The following data cover 6 crystals of the CsCl type that contain silicon. For each, the table gives the lattice parameter a, density and maximum zone-centre phonon frequency without LO shift, calculated with PET-OMat-S in UPET.

| crystal | a (Å) | density (g/cm³) | max. phonon at Γ, no LO shift (cm⁻¹) |
|---|---|---|---|
| RuSi | 2.9359 | 8.475 | 230 |
| FeSi | 2.7551 | 6.664 | 315 |
| CoSi | 2.7850 | 6.689 | 265 |
| NiSi | 2.8228 | 6.406 | 223 |
| IrSi | 3.0032 | 13.506 | 158 |
| OsSi | 2.9598 | 13.981 | 222 |

- Among these crystals the density is highest for OsSi and lowest for NiSi, with values of 13.981 g/cm³ and 6.406 g/cm³.
- The lattice parameter a and the density tend to go together here. Where the lattice parameter a is larger, the density is mostly higher as well.
- One exception is NiSi. Its lattice parameter a is larger than that of FeSi (2.8228 Å against 2.7551 Å), yet its density is lower (6.406 g/cm³ against 6.664 g/cm³).